**Crystals with the spinel structure and their lattice parameter a, density and band gap**

Here are 8 crystals with the spinel structure. The columns show lattice parameter a, density and band gap. These are calculated values. The method is revTPSS, and the program is VASP 6.6.1. One column is not computed: the mean atomic mass. It is taken from the formula.

| crystal | a (Å) | mean atomic mass (u) | density (g/cm³) | band gap (eV) |
|---|---|---|---|---|
| FeNi2O4 | 8.20 | 33.9 | 5.7 | 0.000 |
| Cr2FeO4 | 8.37 | 32.0 | 5.1 | 0.000 |
| Mn2FeO4 | 8.42 | 32.8 | 5.1 | 0.000 |
| Ga2FeO4 | 8.43 | 37.0 | 5.8 | 0.000 |
| Mg2SnO4 | 8.63 | 33.0 | 4.8 | 1.967 |
| In2CdS4 | 10.95 | 67.2 | 4.8 | 1.358 |
| Y2CdS4 | 11.26 | 59.8 | 3.9 | 1.230 |
| La2CdS4 | 11.75 | 74.1 | 4.2 | 1.202 |

The density tends to go against the lattice parameter a. Crystals whose lattice parameter a is larger mostly have a density that is lower. Ga2FeO4 and Cr2FeO4 break this trend. Ga2FeO4 has the larger lattice parameter a of the two, 8.43 Å against 8.37 Å. Yet its density is higher: 5.8 g/cm³ against 5.1 g/cm³.